## A look at the elastic constant C11 and formation energy of crystals with the Heusler structure

Using VASP 6.6.1 and PBEsol, I worked out the elastic constant C11 and formation energy of 9 crystals with the Heusler structure. The results are gathered in the table.

| crystal | C11 (GPa) | formation energy (eV/atom) |
|---|---|---|
| AlCu2Ru | 181 | -0.019 |
| TaNbMo2 | 410 | -0.160 |
| LiGa2Ag | 68 | -0.186 |
| MgNi2Sn | 163 | -0.312 |
| Mn2MoSi | 454 | -0.364 |
| Ni2CuSi | 215 | -0.408 |
| TaAlFe2 | 441 | -0.498 |
| HfAlNi2 | 238 | -0.656 |
| YPd2Pb | 131 | -0.710 |

Of all the crystals in the table, AlCu2Ru has the highest formation energy, -0.019 eV/atom. The lowest formation energy, -0.710 eV/atom, belongs to YPd2Pb. I looked for a link between the elastic constant C11 and the formation energy in these crystals and did not find a clear one.